**Gap between filled and empty levels and maximum atomic spin moment of point defects in crystals that contain oxygen from calculation**

The gap between filled and empty levels and maximum atomic spin moment in this table belong to 7 point defects in crystals that contain oxygen and result from calculations with PBE+U in SIESTA.

\begin{tabular}{lrrrr}
\hline
crystal & crystal structure & defect & gap between filled and empty levels (eV) & max. spin moment of an atom (μB) \\
\hline
HfTi3O8 & P2/m & 12.5\% Cl & 0.3 & 0.905 \\
YVO4 & I4\_1/amd & 25\% Cd & 0.0 & 0.126 \\
TiO2 & Fd-3m & Ti vacancy, cell of 23 atoms & 0.0 & 0.898 \\
SrTiO3 & Cm & 25\% V, +0.75\% biaxial strain in the (11-20) plane & 1.0 & 0.962 \\
Sr2HfTiO6 & I4/m & 8.33\% N & 0.0 & 0.712 \\
ZrTiPb2O6 & Pmm2 & 16.7\% N & 0.0 & 0.655 \\
MgZnO2 & R3m & Ni-doped, cell of 28 atoms & 1.5 & 1.779 \\
\hline
\end{tabular}

The maximum atomic spin moment ranges from 0.126 μB for YVO4 with 25% Cd up to 1.779 μB for Ni-doped MgZnO2. In general, a larger gap between filled and empty levels goes with a larger maximum atomic spin moment in this table.